### Transverse speed of sound, Poisson's ratio and volume per atom of crystals that contain oxygen

Calculated values of transverse speed of sound, Poisson's ratio and volume per atom for 14 crystals that contain oxygen are collected in the table. The calculations used MACE-MPA-0 in MACE 0.3.16.

| crystal | structure | transverse speed of sound (km/s) | Poisson's ratio | volume per atom (Å³) |
|---|---|---|---|---|
| HfWO5 | Pmc2_1 | 1.89 | 0.25 | 18.0 |
| Ba2NbFeO6 | Fm-3m | 3.31 | 0.30 | 13.9 |
| ZrGeO4 | P2/c | 2.51 | 0.41 | 12.8 |
| TiVO4 | Pmmm | 4.29 | 0.32 | 10.6 |
| LaGeNO2 | Pmma | 3.85 | 0.24 | 12.0 |
| HfTi2NbO8 | Cmm2 | 3.69 | 0.30 | 11.7 |
| SrAg4PbO4 | C2 | 1.27 | 0.36 | 19.0 |
| HfSiO4 | F-43m | 2.53 | 0.41 | 23.4 |
| Y2HfSiO7 | Cm | 2.69 | 0.35 | 14.9 |
| Hf2VIrO8 | Cmm2 | 3.06 | 0.33 | 11.8 |
| LaLuSc2Al4O12 | C2/m | 4.01 | 0.29 | 11.4 |
| Li8SnPbO8 | Amm2 | 3.12 | 0.27 | 11.3 |
| Sc4Ga2Ge3O15 | Cc | 3.70 | 0.31 | 12.5 |
| RbHf2AlO6 | P4/mmm | 3.59 | 0.26 | 14.6 |

With 4.29 km/s, TiVO4 has the highest transverse speed of sound in the table, while SrAg4PbO4 has the lowest, 1.27 km/s. A tendency is clear: where the volume per atom is larger, the transverse speed of sound is mostly lower. LaGeNO2 runs against this: its volume per atom is larger than that of Li8SnPbO8 (12.0 Å³ against 11.3 Å³), yet its transverse speed of sound, 3.85 km/s, is higher than the 3.12 km/s of Li8SnPbO8. Comparing RbHf2AlO6 with Hf2VIrO8 gives a further exception: the volume per atom is larger for RbHf2AlO6 (14.6 Å³) than for Hf2VIrO8 (11.8 Å³), but the transverse speed of sound is higher for RbHf2AlO6 (3.59 km/s) than for Hf2VIrO8 (3.06 km/s).